## Minimum direct gaps across crystals of space group P3m1

PBEsol+SOC calculations in GPAW 26.7.0 gave the minimum direct gaps listed here for 12 crystals of space group P3m1. All crystal structures had been relaxed with another method, PBE, before these runs. The mean atomic mass column is derived from the formula, not computed.

```
crystal   mean atomic mass (u)  minimum direct gap (eV)
CuAgCl2                   60.6                    0.170
GaInN2                    53.1                    0.182
InBN2                     38.4                    0.291
AlB2SbP2                  38.7                    0.740
HfSiC2                    57.6                    1.122
ZrSiC2                    35.8                    1.157
Si5Ge                     35.5                    1.259
TiSiC2                    25.0                    1.289
AlB2AsP2                  30.9                    1.422
ScGaN2                    35.7                    2.165
ScBN2                     20.9                    2.354
GaAlN2                    31.2                    2.720
```

The minimum direct gap ranges from 0.170 eV for CuAgCl2 to 2.720 eV for GaAlN2. In most cases, a crystal with a larger minimum direct gap has a lower mean atomic mass. HfSiC2 and InBN2 are an exception. With 1.122 eV against 0.291 eV, HfSiC2 has the larger minimum direct gap, yet its mean atomic mass of 57.6 u is higher than the 38.4 u of InBN2. Likewise, ScGaN2 has a larger minimum direct gap than TiSiC2 (2.165 eV against 1.289 eV), yet its mean atomic mass is higher, at 35.7 u against 25.0 u. Down the group, the minimum direct gap falls step by step: TiSiC2 1.289 eV, ZrSiC2 1.157 eV, HfSiC2 1.122 eV.